### Calculated formation energy and mean nearest-neighbour distance of crystals that contain niobium

The table lists the formation energy and mean nearest-neighbour distance of 9 crystals that contain niobium, as calculated with PBEsol in VASP.

| crystal | structure | formation energy (eV/atom) | mean nearest-neighbour distance (Å) |
|---|---|---|---|
| NbIr3 | P6_3/mmc | -0.6402 | 2.72 |
| Nb2NiPt | Pmm2 | -0.3922 | 2.72 |
| K6NbPSe8 | R3 | -0.9524 | 2.67 |
| NbFe3 | Cu3Au type | -0.0289 | 2.56 |
| HfTa2NbN4 | P-6m2 | -1.4519 | 2.20 |
| Sr3HfNb2O9 | Cmmm | -3.1294 | 2.18 |
| TaNbRuN3 | Amm2 | -0.7235 | 2.15 |
| HfTaNb2O8 | Pmmm | -2.8608 | 2.03 |
| Ca2Nb2O7 | Cmc2_1 | -3.0356 | 1.98 |

In most cases, the crystals with a higher formation energy are also those with a larger mean nearest-neighbour distance. An exception is found in NbFe3 and NbIr3: although the formation energy of NbFe3 is higher (-0.0289 eV/atom against -0.6402 eV/atom), its mean nearest-neighbour distance is smaller than that of NbIr3 (2.56 Å against 2.72 Å).

The tendency is also not followed by TaNbRuN3 relative to HfTa2NbN4. At -0.7235 eV/atom, the formation energy of TaNbRuN3 is higher than that of HfTa2NbN4 (-1.4519 eV/atom), whereas the mean nearest-neighbour distance of TaNbRuN3, at 2.15 Å, is smaller than that of HfTa2NbN4, at 2.20 Å. Separating the 3 crystals that contain oxygen from the rest gives a mean formation energy of -3.0086 eV/atom for the former and -0.6982 eV/atom for the latter. Of all crystals listed, NbFe3 has the highest formation energy (-0.0289 eV/atom), while Sr3HfNb2O9 has the lowest (-3.1294 eV/atom).